Calculated change in volume per atom and density of states near the Fermi level for point defects in crystals that contain aluminium

For 11 point defects in crystals that contain aluminium, the change in volume per atom and density of states near the Fermi level were calculated with HISS, using the unnamed code. The results are given in the following table.

```
crystal,crystal structure,defect,change in volume (%),DOS within 0.4 eV of the Fermi level (states/eV per atom)
Al,I4/mmm,"V-doped, cell of 36 atoms",-1.00,0.34
Ba3Al3Ga2,P6_3/mmc,"In-doped, cell of 32 atoms",1.26,0.32
Ti2AlN,P6_3/mmc,25% Si,-1.63,0.31
TiAlCu2,Heusler,"Cd-doped, cell of 32 atoms",1.10,0.29
MnAl2Si,P6_3/mmc,"Sn-doped, cell of 32 atoms",1.56,0.25
AlPd,P2_13,"Pt-doped, cell of 32 atoms",-0.03,0.22
Ta4AlC3,P6_3/mmc,12.5% Ti,-1.41,0.20
AlCuPt2,P4/mmm,"Sn-doped, cell of 32 atoms",1.66,0.18
Al3Ir,P6_3/mmc,12.5% Co,-1.24,0.16
Al5Mo,P6_322,"W-doped, cell of 36 atoms",0.03,0.14
AlP,NiAs type,4.17% Si,0.64,0.08
```

Of all entries, V-doped Al has the highest density of states near the Fermi level (0.34 states/eV per atom) and AlP with 4.17% Si the lowest (0.08 states/eV per atom). In this table the density of states near the Fermi level and the change in volume per atom show no clear relation.